# Computed lattice parameter b and mean nearest-neighbour distance for crystals of space group Immm that contain nitrogen

For 13 crystals of space group Immm that contain nitrogen, the following table gives the lattice parameter b and mean nearest-neighbour distance as calculated with PBE in CP2K.

```
crystal     b (Å)  mean nearest-neighbour distance (Å)
Ti3Nb2N5    4.314                               2.1298
Ti2NbN3     4.312                               2.1265
Zr2Ti3N5    4.422                               2.1602
Hf2Nb2WN5   4.442                               2.2097
Sc4InN5     4.558                               2.2417
YSc2N3      4.678                               2.2784
Sc3In2N5    4.609                               2.2689
Sc2AlN3     4.460                               2.1399
HfMo2N3     4.360                               2.1573
AlW2N3      4.162                               2.0377
ZrHf2Nb2N5  4.496                               2.2303
Hf2SN2      4.115                               2.2262
Ti2MoN3     4.279                               2.1131
```

Of all the crystals in the table, YSc2N3 has the largest lattice parameter b at 4.678 Å, while Hf2SN2 has the smallest lattice parameter b at 4.115 Å. On the whole, crystals with a larger lattice parameter b also have a larger mean nearest-neighbour distance, though not every pair follows this. Not every crystal fits, though. Ti3Nb2N5 has a larger lattice parameter b than Hf2SN2 (4.314 Å against 4.115 Å), yet a smaller mean nearest-neighbour distance (2.1298 Å against 2.2262 Å).